Below are 6 crystals of four elements. We calculated their net spin moment per atom and density of states near the Fermi level with PBEsol, using GPAW. Note the difference: the mean atomic mass is not computed. It is fixed by the formula.

```
crystal             net moment per atom (μB)  DOS within 0.2 eV of the Fermi level (states/eV per atom)  mean atomic mass (u)
MnNiPtGe (F-43m)                        0.98                                                       0.61                  95.3
CaCr2AsP (I4mm)                         0.50                                                       0.91                  50.0
HfCrRuN3 (I4mm)                         0.40                                                       0.44                  62.3
BaSrRu2O6 (P4/mmm)                      0.34                                                       0.52                  52.3
VGaGeC (P3m1)                           0.20                                                       0.63                  51.3
Sr2VAsO6 (P4/mmm)                       0.09                                                       0.25                  39.7
```

MnNiPtGe has the largest net spin moment per atom in the table, with 0.98 μB. Sr2VAsO6 has the smallest net spin moment per atom, with 0.09 μB. Crystals with a larger net spin moment per atom tend to have a higher mean atomic mass as well. Compare CaCr2AsP (net spin moment per atom 0.50 μB, mean atomic mass 50.0 u) with BaSrRu2O6 (net spin moment per atom 0.34 μB, mean atomic mass 52.3 u). CaCr2AsP has the larger net spin moment per atom, yet the lower mean atomic mass.